# Crystals that contain indium, minimum direct gaps

The table lists the minimum direct gaps of 15 crystals that contain indium, calculated with LDA in CP2K. Mean atomic masses are obtained from the formulas, independently of any calculation.

```
crystal             minimum direct gap (eV)  mean atomic mass (u)
AlIn3Sb4 (P-43m)                       0.20                107.31
Al2GaInSb4 (Cm)                        0.47                 90.69
AlIn3As4 (Cm)                          0.16                 83.89
Al5InSb6 (C222)                        1.16                 81.69
Ga2In3As2P3 (Imm2)                     0.34                 72.67
Ga2In3P5 (R3m)                         0.51                 63.88
Ga3InAsP3 (P3m1)                       0.60                 61.48
In2CdO4 (spinel)                       0.98                 58.01
Al2GaIn3P6 (P3m1)                      0.75                 54.50
Y3AlGaIn3N8 (Cm)                       1.16                 51.25
In4SiSnO10 (Amm2)                      1.57                 47.88
YSc2In2N5 (Imm2)                       0.87                 47.85
Sc6InN7 (Immm)                         0.35                 34.47
ScAl2InN4 (I-4)                        3.01                 33.72
Sc3Al2InN6 (C2)                        1.69                 32.31
```

- In the table, ScAl2InN4 has the largest minimum direct gap, at 3.01 eV, and AlIn3As4 has the smallest minimum direct gap, at 0.16 eV.
- Crystals with a larger minimum direct gap mostly have a lower mean atomic mass.
- An exception: Al5InSb6, with a larger minimum direct gap than Sc6InN7 (1.16 eV against 0.35 eV), has a mean atomic mass of 81.69 u, which is higher than the 34.47 u of Sc6InN7.
- Mean minimum direct gap: 1.48 eV for the 4 crystals that contain scandium, 0.72 eV for the rest.